The table collects the calculated density of states near the Fermi level, degree of spin polarisation near the Fermi level and maximum atomic spin moment of 6 crystals of space group P-6m2, obtained with RPBE as implemented in Quantum ESPRESSO 7.5. The calculations were carried out on structures that had already been relaxed with PBE. No calculation is required for the mean atomic mass, which is determined by the formula.

```
crystal  mean atomic mass (u)  DOS within 0.2 eV of the Fermi level (states/eV per atom)  degree of spin polarisation (%)  max. spin moment of an atom (μB)
Co6WMo                     79                                                      0.771                                9                               0.4
Co2NiPd                    71                                                      1.056                               71                               1.9
Co2NiRu                    69                                                      1.389                               45                               1.6
AlCo2Ni                    51                                                      1.148                               65                               1.5
RuBC                       41                                                      0.690                                8                               0.9
CoBC                       27                                                      1.026                               88                               1.6
```

A broad positive relation between maximum atomic spin moment and degree of spin polarisation near the Fermi level is seen: the crystals with a larger maximum atomic spin moment mostly show a higher degree of spin polarisation near the Fermi level. The tendency does not hold for Co2NiPd and CoBC. With a maximum atomic spin moment of 1.9 μB, Co2NiPd exceeds CoBC (1.6 μB), but its degree of spin polarisation near the Fermi level, 71 %, is lower than that of CoBC, 88 %.